Point defects in crystals that contain iridium compared by substitution energy, distance to the site's neighbours and density of states near the Fermi level

The table lists substitution energy, distance to the site's neighbours and density of states near the Fermi level for 8 point defects in crystals that contain iridium, calculated with PBEsol in the unnamed plane-wave code.

| crystal | crystal structure | defect | substitution energy (eV) | mean distance to neighbours (Å) | DOS within 0.4 eV of the Fermi level (states/eV per atom) |
|---|---|---|---|---|---|
| ThGaIr | P-62m | Cu-doped, cell of 27 atoms | 1.4 | 2.916 | 0.61 |
| Nb3Ir | Pm-3n | Pd-doped, cell of 32 atoms | 1.0 | 2.882 | 0.79 |
| Al4NiPtIrRu | Pmmm | Au-doped, cell of 32 atoms | 1.6 | 2.813 | 0.36 |
| Ir5Sn7 | I4mm | Bi-doped, cell of 36 atoms | 0.7 | 2.760 | 0.36 |
| Ir | fcc | As-doped, cell of 36 atoms | 1.3 | 2.728 | 0.95 |
| VIr3 | Cu3Au type | Ti-doped, cell of 32 atoms | -1.1 | 2.709 | 0.61 |
| ThIr3B2 | P6/mmm | Pd-doped, cell of 36 atoms | 0.4 | 2.272 | 0.37 |
| IrO2 | P4_2/mnm | Nb-doped, cell of 24 atoms | -5.2 | 1.981 | 0.41 |

- Of all entries, Cu-doped ThGaIr has the largest distance to the site's neighbours (2.916 Å) and Nb-doped IrO2 the smallest distance to the site's neighbours (1.981 Å).
- Crystals with a higher substitution energy mostly have a larger distance to the site's neighbours as well.
- An exception appears with Au-doped Al4NiPtIrRu (substitution energy 1.6 eV, distance to the site's neighbours 2.813 Å) and Cu-doped ThGaIr (substitution energy 1.4 eV, distance to the site's neighbours 2.916 Å): the crystal with the higher substitution energy, Au-doped Al4NiPtIrRu, has the smaller distance to the site's neighbours.

All defects here are neutral. Their energies are given for atoms exchanged with the pure elements.